## Crystals of space group P3m1: maximum zone-centre phonon frequency without LO shift, mean nearest-neighbour distance, minimum optical phonon frequency and density

For this table I ran SevenNet with SevenNet-l3i5+D3(BJ) on 15 crystals of space group P3m1 and took their maximum zone-centre phonon frequency without LO shift, mean nearest-neighbour distance, minimum optical phonon frequency and density from the output.

```
crystal      max. phonon at Γ, no LO shift (cm⁻¹)  mean nearest-neighbour distance (Å)  min. optical phonon at Γ (cm⁻¹)  density (g/cm³)
ZnPb2I6                                    141.84                                3.113                            10.08             6.11
Cd3HgTe2Se2                                182.31                                2.718                            16.33             6.20
Zn3In2Te6                                  187.86                                2.695                            12.59             5.84
Ga3InTe4                                   255.25                                2.624                            18.04             5.59
SnSeS                                      305.58                                2.641                           119.13             5.20
HfSnSe3S                                   305.93                                2.653                            23.20             6.38
HfSnSe2S2                                  314.37                                2.609                            20.02             6.10
Zn2CdHgS4                                  328.97                                2.392                            29.04             5.29
AlIn2Sb2As                                 338.69                                2.648                            27.35             5.16
Al2Ga6TeSe7                                405.47                                2.479                            10.42             4.72
Mo4SeS7                                    473.29                                2.414                            13.69             5.37
Al4Se3S                                    534.79                                2.421                            18.02             3.24
Al3P2N                                     621.58                                2.107                            77.57             2.68
CaZrO3                                     624.59                                2.161                           160.24             4.68
HfSi5C6                                    878.02                                1.904                            50.46             4.86
```

As far as I can see, density tends to drop as maximum zone-centre phonon frequency without LO shift rises in this set. I'd point out HfSnSe3S and Zn3In2Te6 as a counterexample. HfSnSe3S has a maximum zone-centre phonon frequency without LO shift of 305.93 cm⁻¹ and Zn3In2Te6 one of 187.86 cm⁻¹, while their densities are 6.38 g/cm³ and 5.84 g/cm³, so the density of HfSnSe3S is higher. HfSi5C6 and Al4Se3S likewise do not fit. Although the maximum zone-centre phonon frequency without LO shift of HfSi5C6 is higher (878.02 cm⁻¹ versus 534.79 cm⁻¹), HfSi5C6 has a density of 4.86 g/cm³, which is higher than the 3.24 g/cm³ I got for Al4Se3S. Among the 4 crystals that contain aluminium, the mean density is 3.95 g/cm³, compared with 5.60 g/cm³ for the remaining ones.